Minimum direct gap and ionisation energy in single layers

I ran optB88-vdW calculations in Quantum ESPRESSO on 10 single layers to get their minimum direct gap and ionisation energy. The table gives the results. The geometries come from an earlier relaxation with PBE+D3(BJ).

```
crystal   minimum direct gap (eV)  ionisation energy (eV)
WS2                         1.921                    5.96
MoSe2                       1.555                    5.56
Sb2S3                       1.081                    6.08
V2O5                        1.789                    9.12
WMoSe2S2                    1.722                    5.72
SnS2                        1.754                    6.96
ZnCdCl4                     3.981                    8.06
HfS2                        2.086                    6.58
MoS2                        1.782                    6.19
BiSbTe3                     1.040                    5.34
```

V2O5 has the highest ionisation energy in the table, 9.12 eV, and BiSbTe3 the lowest, 5.34 eV. I see the minimum direct gap and the ionisation energy rising together in most cases: a crystal with a larger minimum direct gap usually has a higher ionisation energy. Compare WS2 with SnS2: the first has the larger minimum direct gap (1.921 eV against 1.754 eV) and still the lower ionisation energy (5.96 eV against 6.96 eV).